The formation energies given here for 19 crystals of space group Pm were obtained by calculation, using r2SCAN as implemented in GPAW. Unlike the other columns, the mean atomic mass was not calculated but taken from the formula of each crystal.

\begin{tabular}{lrr}
\hline
crystal & formation energy (eV/atom) & mean atomic mass (u) \\
\hline
AlGaBi4Sb6 & 0.04 & 138.6 \\
Ni2Ru2SiGe3 & -0.33 & 70.7 \\
Ta3Nb3C4N2 & -0.63 & 74.8 \\
CdCu4HgSi2O8 & -1.38 & 47.0 \\
Cu5PdSn2 & -0.08 & 82.7 \\
Cu3Ag3Sn2 & 0.08 & 94.0 \\
Al2SbP & -0.46 & 51.7 \\
ZrTi6PtSi8 & -0.71 & 49.9 \\
Zr3Hf3C2N4 & -1.70 & 74.1 \\
Y2Sc3In3N8 & -1.24 & 48.1 \\
LaLuAl2O6 & -3.29 & 46.4 \\
Al5GaSb4As2 & -0.36 & 70.1 \\
Zr2CN & -1.38 & 52.1 \\
Ti7NiSi8 & -0.66 & 38.7 \\
NiPd3Pt2SiGe2 & -0.52 & 104.6 \\
AlIn7Sb2P6 & -0.33 & 78.8 \\
ZrTiTaNiSi4 & -0.51 & 61.4 \\
TiTaNbVO8 & -2.98 & 41.7 \\
Al6SbAs2P3 & -0.60 & 43.9 \\
\hline
\end{tabular}

Of all crystals in the table, Cu3Ag3Sn2 has the highest formation energy (0.08 eV/atom) and LaLuAl2O6 the lowest (-3.29 eV/atom). There is a tendency, with some exceptions, for the mean atomic mass to be higher in crystals where the formation energy is higher. Compare Al6SbAs2P3 with Zr3Hf3C2N4. Although Al6SbAs2P3 has the higher formation energy (-0.60 eV/atom, against -1.70 eV/atom for Zr3Hf3C2N4), its mean atomic mass of 43.9 u is lower than the 74.1 u of Zr3Hf3C2N4. Another case is Ni2Ru2SiGe3, whose formation energy of -0.33 eV/atom is higher than the -0.52 eV/atom of NiPd3Pt2SiGe2, while its mean atomic mass, 70.7 u, is lower than the 104.6 u of NiPd3Pt2SiGe2.